Using PySCF with LDA, minimum direct gap and effective hole mass were computed for 7 crystals of two elements, and these values make up the table below. All geometries come from an earlier relaxation with r2SCAN. Only the mean atomic mass was obtained without calculation, simply from the formula.

```
crystal,minimum direct gap (eV),mean atomic mass (u),hole mass (mₑ)
B6Sb (R-3m),2.4,27,0.543
Si11Ge (P3m1),0.9,32,0.239
Si5Ge (P-3m1),1.0,36,0.189
CaSe (rock salt),2.9,60,0.362
RbBr (rock salt),3.8,83,1.305
SrSe (rock salt),2.5,83,0.374
CsAu (CsCl type),1.5,165,0.173
```

Minimum direct gap and effective hole mass tend to move together here, a larger minimum direct gap mostly coming with a larger effective hole mass. Against the tendency, CaSe combines a larger minimum direct gap than B6Sb (2.9 eV against 2.4 eV) with an effective hole mass that is smaller (0.362 mₑ against 0.543 mₑ). The effective hole mass ranges from 0.173 mₑ for CsAu up to 1.305 mₑ for RbBr.